Listed below are the band gaps of 14 crystals of space group P-4m2. The numbers come from calculations with PBE0 as the method and the unnamed code as the code. Lattice and atomic positions were taken from an earlier relaxation carried out with PBE. Mean atomic masses were worked out from the formulas and do not depend on the method of calculation.

| crystal | mean atomic mass (u) | band gap (eV) |
|---|---|---|
| In2PN | 69 | 0.000 |
| In2SbAs | 107 | 0.000 |
| Ga2SbP | 73 | 1.258 |
| HfTi3S8 | 48 | 1.549 |
| Ga2AsP | 61 | 2.301 |
| Zr3HfS8 | 59 | 2.336 |
| HfGeO4 | 53 | 3.155 |
| Zn2SeS | 60 | 3.267 |
| Mg2SeS | 40 | 4.404 |
| HfTiO4 | 48 | 4.632 |
| YTaO4 | 56 | 4.697 |
| ScTaO4 | 48 | 4.902 |
| AlBN2 | 16 | 5.108 |
| ZrHfO4 | 56 | 6.669 |

If only the 5 crystals that contain oxygen are taken, the mean band gap is 4.811 eV. For the crystals that remain it is 2.247 eV. Crystals with a higher mean atomic mass tend to have a smaller band gap. The tendency does not hold for ZrHfO4 compared with Mg2SeS. With 56 u its mean atomic mass is higher than the 40 u of Mg2SeS, while its band gap of 6.669 eV is larger than 4.404 eV.